Basal-plane Drude plasma energy, density of states near the Fermi level and mean nearest-neighbour distance computed for a set of crystals of space group I4/mmm

The values of basal-plane Drude plasma energy, density of states near the Fermi level and mean nearest-neighbour distance shown here for 18 crystals of space group I4/mmm were obtained from calculations with r2SCAN, run in the unnamed code. The mean atomic mass depends only on the formula of a crystal and is therefore not part of the calculated results.

| crystal | basal-plane Drude plasma energy (eV) | DOS within 0.2 eV of the Fermi level (states/eV per atom) | mean nearest-neighbour distance (Å) | mean atomic mass (u) |
|---|---|---|---|---|
| Al4Cu | 9.74 | 0.32 | 2.68 | 34.3 |
| Cu3Ge | 7.61 | 0.24 | 2.59 | 65.8 |
| Nb2Mo3 | 7.42 | 0.53 | 2.75 | 94.7 |
| Zr3CN2 | 7.17 | 0.26 | 2.30 | 52.3 |
| CaNi2Si2 | 5.57 | 0.55 | 2.45 | 42.7 |
| AgPt3 | 5.43 | 1.24 | 2.80 | 173.3 |
| Ta3Cu2 | 5.29 | 0.53 | 2.68 | 134.0 |
| Nb3Cu2 | 5.24 | 0.59 | 2.68 | 81.2 |
| HfCd3 | 4.71 | 0.64 | 3.08 | 128.9 |
| ZrRu2Si2 | 4.52 | 0.34 | 2.49 | 69.9 |
| BaRh2P2 | 4.46 | 0.65 | 2.55 | 81.0 |
| ZrTiGe | 4.45 | 0.65 | 2.64 | 70.6 |
| V3Cu2 | 4.34 | 0.70 | 2.52 | 56.0 |
| Ti3Cu2 | 4.21 | 1.04 | 2.62 | 54.1 |
| YNi2P2 | 4.03 | 0.29 | 2.40 | 53.6 |
| TiVGe | 3.97 | 0.52 | 2.58 | 57.1 |
| LaIr2Si2 | 3.34 | 0.33 | 2.57 | 115.9 |
| LiCd2P2 | 2.28 | 0.38 | 2.70 | 58.7 |

Of all the entries, Al4Cu reaches the highest basal-plane Drude plasma energy and LiCd2P2 the lowest, with 9.74 eV and 2.28 eV respectively. Within this set, there is no evident tendency linking density of states near the Fermi level with basal-plane Drude plasma energy. The basal-plane Drude plasma energy rises steadily along V3Cu2 4.34 eV, Nb3Cu2 5.24 eV, Ta3Cu2 5.29 eV, a series in which one element moves down its group of the periodic table. Although the density of states near the Fermi level of Nb2Mo3 (0.53 states/eV per atom) is close to that of TiVGe (0.52 states/eV per atom), the two differ noticeably in basal-plane Drude plasma energy, with 7.42 eV against 3.97 eV. Separating the table into crystals that contain phosphorus and those that do not gives mean basal-plane Drude plasma energies of 3.59 eV for the 3 in the first group and 5.53 eV for the rest.